For 18 crystals that contain sulfur I computed the minimum direct gaps with GLLB-SC. The calculations were carried out in GPAW 26.7.0, and the table summarizes the results. Before these calculations, I had relaxed all structures with PBEsol. I obtained the mean atomic mass from the chemical formula alone, not from the calculations.

```
crystal,mean atomic mass (u),minimum direct gap (eV)
Zn2SeS (P-4m2),60.45,2.9
BiS2 (C2/m),91.03,2.2
SnS2 (P6_222),60.94,2.1
Pb2SeS (P4/mmm),131.36,0.7
Sn4TeS7 (R3m),68.91,0.8
Zn5SeS4 (Cm),53.41,3.3
RbBiS2 (R-3m),89.64,3.1
SiS2 (P6_222),30.74,3.8
GaInBi2S6 (P-6m2),79.49,1.6
ZnCd2SeS2 (I-4m2),72.22,2.2
ZnCd5S6 (R3),68.32,2.6
OsAsS (P2_1/c),99.07,2.1
NaBS2 (P2_1/c),24.48,3.8
ZnGa2S4 (P-42m),47.58,3.6
FeAsS (P2_1/c),54.28,1.4
CdS (rock salt),72.23,2.6
CdPbS2O6 (Pm),47.97,5.0
Ag2S (Cmcm),82.60,2.1
```

Of the crystals in the table, CdPbS2O6 has the largest minimum direct gap, 5.0 eV, and Pb2SeS has the smallest, 0.7 eV. On the whole, the mean atomic mass falls as the minimum direct gap rises: where the minimum direct gap is larger, the mean atomic mass is mostly lower. This does not hold for RbBiS2 and FeAsS. Although RbBiS2 has the larger minimum direct gap (3.1 eV against 1.4 eV), its mean atomic mass (89.64 u) is higher than that of FeAsS (54.28 u). A further exception is found for BiS2 and Sn4TeS7: BiS2 has the larger minimum direct gap (2.2 eV against 0.8 eV), yet its mean atomic mass of 91.03 u is higher than the 68.91 u of Sn4TeS7.